Using Quantum ESPRESSO 7.5 at the PBEsol level, we calculated the defect formation energy and gap between filled and empty levels of 13 point defects in crystals that contain molybdenum. The results are tabulated below.

| crystal | crystal structure | defect | defect formation energy (eV) | gap between filled and empty levels (eV) |
|---|---|---|---|---|
| W2MoSi6 | C222 | Mo-on-W antisite, cell of 36 atoms | -0.596 | 0.000 |
| Mg2TaMoO6 | R3 | Mo vacancy, cell of 39 atoms | 0.051 | 0.023 |
| W3MoO12 | P4 | Mo-on-W antisite (site 3 of 3), cell of 32 atoms | 0.799 | 0.696 |
| MoTeSe | – | Te vacancy, sheet, cell of 35 atoms | 1.925 | 0.964 |
| MoSe2 | – | Se-on-Mo antisite, sheet, cell of 36 atoms | 3.055 | 0.300 |
| MoS2 | – | S vacancy, sheet, cell of 35 atoms | 3.080 | 1.044 |
| Cr2MoSi6 | C222 | Mo vacancy, cell of 35 atoms | 3.161 | 0.000 |
| MoTe2 | – | Te-on-Mo antisite, sheet, cell of 36 atoms | 3.232 | 0.124 |
| Mo3Te2S4 | – | S vacancy (site 3 of 4), sheet, cell of 26 atoms | 3.261 | 0.568 |
| Li12WMoN8 | P-4m2 | N vacancy (next to 6 Li and 1 Mo), cell of 43 atoms | 3.717 | 0.144 |
| WMoPb2O8 | I-4 | Pb vacancy (site 1 of 2), cell of 23 atoms | 5.198 | 0.420 |
| Ba3TiMoO8 | R3m | Ba vacancy (6-fold site), cell of 25 atoms | 9.523 | 0.000 |
| CsAlMo2O8 | P-3m1 | Mo vacancy, cell of 35 atoms | 16.735 | 1.257 |

The highest defect formation energy in the table belongs to the Mo vacancy in CsAlMo2O8, at 16.735 eV, and the lowest to the Mo-on-W antisite in W2MoSi6, at -0.596 eV. Within this set, knowing the gap between filled and empty levels of a crystal says little about its defect formation energy. Defect energies are given for neutral defects, with atoms exchanged with the pure elements.